## Calculated density and volume per atom of crystals of space group P6/mmm that contain boron

Calculations with PBEsol in VASP supplied the density and volume per atom of the 13 crystals of space group P6/mmm that contain boron shown in the table. Unlike the other columns, the mean atomic mass derives from the formula rather than from the calculations.

| crystal | mean atomic mass (u) | density (g/cm³) | volume per atom (Å³) |
|---|---|---|---|
| BeB2 | 10.21 | 2.4 | 7.0 |
| FeB2 | 25.82 | 6.1 | 7.0 |
| CrB2 | 24.54 | 5.5 | 7.4 |
| TiB2 | 23.16 | 4.6 | 8.4 |
| WB2 | 68.49 | 13.1 | 8.7 |
| NbB2 | 38.18 | 7.0 | 9.1 |
| ZrNbB4 | 37.90 | 6.6 | 9.6 |
| ScB2 | 22.19 | 3.7 | 9.8 |
| AgB2 | 43.16 | 7.0 | 10.3 |
| LuRh3B2 | 84.22 | 11.0 | 12.7 |
| YbRu3B2 | 82.98 | 10.8 | 12.8 |
| LaRh3B2 | 78.21 | 9.7 | 13.3 |
| LaIr3B2 | 122.86 | 14.9 | 13.7 |

In most pairs of crystals, the one whose mean atomic mass is higher also has the larger volume per atom. Take FeB2 and ScB2. The mean atomic mass of FeB2 is higher, 25.82 u against 22.19 u, but its volume per atom, 7.0 Å³, is smaller than that of ScB2, 9.8 Å³. Likewise, WB2 and ZrNbB4 do not follow the pattern. With 68.49 u, WB2 has the higher mean atomic mass of the two, compared with 37.90 u for ZrNbB4, yet the volume per atom of WB2 (8.7 Å³) is smaller than that of ZrNbB4 (9.6 Å³).